Below you will find 10 crystals of three elements. Their density and volume per atom were calculated with MACE-MPA-0, and MACE 0.3.16 was the program used. The column with the mean atomic mass is worked out from the formula and is not an output of the calculations.

| crystal | density (g/cm³) | mean atomic mass (u) | volume per atom (Å³) |
|---|---|---|---|
| Mg2SeS (P-4m2) | 2.627 | 39.91 | 25.2 |
| AlPN2 (R3m) | 3.310 | 21.49 | 10.8 |
| TiSi3O8 (Cmmm) | 4.174 | 21.68 | 8.6 |
| MgZn7O8 (Pm) | 5.108 | 38.12 | 12.4 |
| LaNbO4 (Cmmm) | 5.400 | 49.30 | 15.2 |
| ZnCr2Se4 (spinel) | 5.413 | 69.32 | 21.3 |
| SiGe3O8 (C2/m) | 5.579 | 31.16 | 9.3 |
| BaTiO3 (P6_3/mmc) | 5.688 | 46.64 | 13.6 |
| TaNb3Se8 (Cmmm) | 6.360 | 90.95 | 23.7 |
| VAu3O4 (I-42m) | 9.082 | 88.23 | 16.1 |

One trend stands out: when the volume per atom is larger, the mean atomic mass is in most cases higher too. Not every pair follows it. Compare Mg2SeS and VAu3O4: the volume per atom of Mg2SeS is 25.2 Å³, that of VAu3O4 is 16.1 Å³, but for the mean atomic mass we find 39.91 u for Mg2SeS and 88.23 u for VAu3O4, so the mean atomic mass of Mg2SeS is lower.